## Density, density of states near the Fermi level and volume per atom in crystals of space group P6/mmm, calculated values

This table covers 9 crystals of space group P6/mmm. It shows the density, density of states near the Fermi level and volume per atom of each. The values were computed with rev-vdW-DF2, using VASP.

```
crystal  density (g/cm³)  DOS within 0.2 eV of the Fermi level (states/eV per atom)  volume per atom (Å³)
NbAu2             15.577                                                      0.343                 17.30
HfB2              11.229                                                      0.101                  9.86
InNi               8.348                                                      0.503                 17.26
HfSi2              7.981                                                      0.533                 16.27
ZrB2               6.111                                                      0.104                 10.22
BaGa2              5.369                                                      0.661                 28.53
SrGa2              4.926                                                      0.450                 25.52
TiB2               4.526                                                      0.135                  8.50
LaTiAl4            4.080                                                      0.626                 19.99
```

BaGa2 has the largest volume per atom in the table, at 28.53 Å³. TiB2 has the smallest, at 8.50 Å³. Crystals with a larger volume per atom mostly have a higher density of states near the Fermi level as well. This is a tendency, not a strict rule. Compare NbAu2 with HfSi2. The volume per atom is larger for NbAu2, at 17.30 Å³ against 16.27 Å³. The density of states near the Fermi level of NbAu2, 0.343 states/eV per atom, is nevertheless lower than that of HfSi2, 0.533 states/eV per atom. The series TiB2 8.50 Å³, ZrB2 10.22 Å³, HfB2 9.86 Å³ replaces one element by the next in its group. The volume per atom shows no steady direction. The mean volume per atom is 9.53 Å³ for the 3 crystals that contain boron. It is 20.81 Å³ for the others.